Crystals that contain oxygen: band gap, density and volume per atom

Values of band gap, density and volume per atom for 15 crystals that contain oxygen follow. They were calculated with r2SCAN in VASP 6.6.1. Unlike the other columns, the mean atomic mass is taken from the formula.

| crystal | structure | band gap (eV) | density (g/cm³) | volume per atom (Å³) | mean atomic mass (u) |
|---|---|---|---|---|---|
| GeO2 | I-42d | 4.447 | 3.6 | 16.07 | 34.9 |
| BaHf2PbO6 | Pmm2 | 4.062 | 9.2 | 14.35 | 79.8 |
| GeCO4 | F-43m | 3.943 | 2.7 | 15.11 | 24.8 |
| HfSn3O8 | C222 | 3.180 | 6.7 | 13.75 | 55.2 |
| SrSnO3 | Cmcm | 3.090 | 6.3 | 13.31 | 50.9 |
| BaTiB2O6 | R-3 | 2.880 | 4.1 | 12.12 | 30.3 |
| TiGeO4 | Pnc2 | 2.856 | 5.3 | 9.72 | 30.7 |
| CsLaSn2O6 | P4/mmm | 1.716 | 7.2 | 13.98 | 60.5 |
| GeSn3O8 | Cmmm | 1.668 | 6.8 | 11.38 | 46.4 |
| WMoO6 | P4cc | 1.187 | 5.7 | 13.57 | 47.0 |
| Ag2SeO4 | Fddd | 0.787 | 5.8 | 14.75 | 51.2 |
| LiMn2O4 | spinel | 0.000 | 4.5 | 9.43 | 25.8 |
| Ba3GaO | Pm-3m | 0.000 | 5.2 | 31.96 | 99.5 |
| Zr3NbO8 | Pmmm | 0.000 | 6.3 | 10.82 | 41.2 |
| CrWO6 | Cmmm | 0.000 | 5.0 | 13.88 | 41.5 |

The density ranges from 2.7 g/cm³ for GeCO4 to 9.2 g/cm³ for BaHf2PbO6. In most cases a crystal with a higher mean atomic mass also has a higher density. Ba3GaO is an exception: its mean atomic mass is higher than that of GeSn3O8 (99.5 u against 46.4 u), yet its density is lower (5.2 g/cm³ against 6.8 g/cm³). More room per atom makes Ba3GaO less dense than GeSn3O8, although its atoms are heavier. The volumes per atom are 31.96 Å³ and 11.38 Å³. Averaged over the 4 crystals that contain tin, the density is 6.8 g/cm³. Over the others it is 5.2 g/cm³.